## Calculated density of states near the Fermi level, work function and surface energy of films that contain platinum

The table lists 8 films that contain platinum with their density of states near the Fermi level, work function and surface energy. All values were calculated with PBEsol in Quantum ESPRESSO 7.5.

```
crystal        crystal structure    film  DOS within 0.2 eV of the Fermi level (states/eV per atom)  work function (eV)  surface energy (J/m²)
NiCu2Pt(110)                Pmm2   4.2 Å                                                        1.4                5.35                   1.89
NiPtW(100)                  Imm2   6.8 Å                                                        0.8                4.92                   3.04
ZrPtSi2(010)              Pmc2_1   6.9 Å                                                        0.7                3.06                   2.50
TaAl2Pt(010)              Pmc2_1  17.0 Å                                                        0.7                4.13                   2.50
CdPtPb(110)         half-Heusler   6.9 Å                                                        0.5                4.33                   0.81
YZrPt2(010)                 Amm2   7.0 Å                                                        0.5                3.57                   1.57
Al4Ni3Pt(110)             P4/mmm  10.2 Å                                                        0.5                4.87                   1.63
PtBi2(001)                  Pa-3  13.4 Å                                                        0.4                4.13                   0.67
```

The density of states near the Fermi level is highest for NiCu2Pt(110) (1.4 states/eV per atom) and lowest for PtBi2(001) (0.4 states/eV per atom). The surface energy and the density of states near the Fermi level tend to rise together. A higher surface energy usually comes with a higher density of states near the Fermi level. ZrPtSi2(010) and NiCu2Pt(110) break the tendency. With 2.50 J/m², ZrPtSi2(010) has a higher surface energy than NiCu2Pt(110), which has 1.89 J/m². Yet the density of states near the Fermi level of ZrPtSi2(010), 0.7 states/eV per atom, is lower than that of NiCu2Pt(110), 1.4 states/eV per atom. Of the crystals in the table, 3 contain nickel. They average 0.9 states/eV per atom in density of states near the Fermi level. The remaining crystals average 0.6 states/eV per atom.